# Computed mean nearest-neighbour distance and surface energy of films with (11-20) faces

The table gives mean nearest-neighbour distance and surface energy of 8 films with (11-20) faces. These are calculated values, obtained with EAM in LAMMPS 22 Jul 2025.

| crystal | crystal structure | film | mean nearest-neighbour distance (Å) | surface energy (J/m²) |
|---|---|---|---|---|
| Al7Cu(11-20) | R-3m | 5.7 Å | 2.6971 | 1.12 |
| AlCu(11-20) | WC type | 7.0 Å | 2.6078 | 1.45 |
| Zr(11-20) | hcp | 11.1 Å | 3.1600 | 1.52 |
| CuAg(11-20) | R-3m | 4.1 Å | 2.6164 | 1.19 |
| FeCu(11-20) | R-3m | 4.9 Å | 2.4901 | 1.70 |
| FeCoNi(11-20) | P3m1 | 6.2 Å | 2.4624 | 2.03 |
| Ni(11-20) | hcp | 4.9 Å | 2.4452 | 2.04 |
| AgAu2(11-20) | P-3m1 | 5.8 Å | 2.7372 | 1.10 |

Ni(11-20) has the highest surface energy in the table, at 2.04 J/m². AgAu2(11-20) has the lowest, at 1.10 J/m². In most cases, a larger mean nearest-neighbour distance goes with a lower surface energy. The trend fails for Zr(11-20) and Al7Cu(11-20). Of the two, Zr(11-20) has the larger mean nearest-neighbour distance, at 3.1600 Å against 2.6971 Å. Yet its surface energy of 1.52 J/m² is higher than the 1.12 J/m² of Al7Cu(11-20).